## Band gaps for a set of crystals that contain magnesium

Table 1 lists the band gaps of 11 crystals that contain magnesium, calculated at the PBE level with PySCF. All calculations were performed on structures relaxed beforehand with PBEsol. Unlike the other columns, the mean atomic mass is obtained from the formula rather than from the calculations.

```
crystal  structure  band gap (eV)  mean atomic mass (u)
MgO      rock salt            4.6                    20
MgZnS2       P-4m2            2.6                    38
MgZnO2       P-4m2            1.9                    30
MgZnSe2      P-4m2            1.8                    62
MgZnTe2      P-4m2            1.6                    86
Mg3P2        P-3m1            1.3                    27
MgZn3O4      Pm-3m            1.2                    36
ErMg     CsCl type            0.0                    96
LaMg     CsCl type            0.0                    82
LuMg     CsCl type            0.0                   100
DyMg     CsCl type            0.0                    93
```

Across the table, mean atomic mass and band gap broadly move in opposite directions. One departure from this trend involves MgZnS2 and Mg3P2: although the mean atomic mass of MgZnS2 is higher (38 u versus 27 u), its band gap, 2.6 eV, is larger than that of Mg3P2, 1.3 eV. A further exception is MgZnSe2 compared with MgZn3O4: its mean atomic mass is higher (62 u against 36 u), yet its band gap is larger (1.8 eV against 1.2 eV). The band gap shows no steady trend down the group: MgZnO2 1.9 eV, MgZnS2 2.6 eV, MgZnSe2 1.8 eV, MgZnTe2 1.6 eV. The 3 crystals that contain oxygen have a mean band gap of 2.6 eV, compared with 0.9 eV for the rest.